**Films with (100) faces that contain oxygen, surface energy, electron affinity and minimum direct gap**

Table of surface energy, electron affinity and minimum direct gap, calculated with PBEsol in VASP, covering 16 films with (100) faces that contain oxygen.

| crystal | crystal structure | film | surface energy (J/m²) | electron affinity (eV) | minimum direct gap (eV) |
|---|---|---|---|---|---|
| RbO(100) | Immm | 8.3 Å | 0.41 | 0.93 | 0.98 |
| CaLaAlO4(100) | I4mm | 5.6 Å | 1.46 | 1.83 | 2.20 |
| Li2GeO3(100) | Cmc2_1 | 14.4 Å | 0.60 | 2.54 | 3.74 |
| BaSrZrTiO6(100) | I-4 | 11.4 Å | 1.11 | 3.21 | 2.88 |
| LaInO3(100) | Pnma | 8.9 Å | 1.08 | 3.57 | 2.13 |
| LiInO2(100) | I4_1/amd | 4.3 Å | 0.79 | 3.68 | 2.06 |
| LiGaO2(100) | Pna2_1 | 10.8 Å | 1.38 | 3.77 | 1.97 |
| TiWO4(100) | Pmn2_1 | 5.7 Å | 1.27 | 3.93 | 0.35 |
| TaNbO5(100) | Pmn2_1 | 7.7 Å | 0.68 | 4.08 | 2.91 |
| MgGeO3(100) | Pnma | 10.3 Å | 1.43 | 4.28 | 2.16 |
| TiSiO4(100) | Pmn2_1 | 7.0 Å | 1.90 | 4.36 | 1.56 |
| GaInO3(100) | C2/m | 6.4 Å | 0.47 | 4.84 | 2.02 |
| TiSnO4(100) | I-4m2 | 3.8 Å | 0.67 | 4.88 | 3.32 |
| Zn2GeSn2O8(100) | C2/m | 5.2 Å | 0.29 | 4.92 | 2.28 |
| BaPbO3(100) | I4/mcm | 9.0 Å | 0.81 | 5.55 | 0.48 |
| TiO2(100) | P4_2/mnm | 11.5 Å | 0.85 | 5.55 | 2.08 |

No clear trend links the surface energy to the minimum direct gap here. The highest surface energy in the table is that of TiSiO4(100) (1.90 J/m²), the lowest that of Zn2GeSn2O8(100) (0.29 J/m²).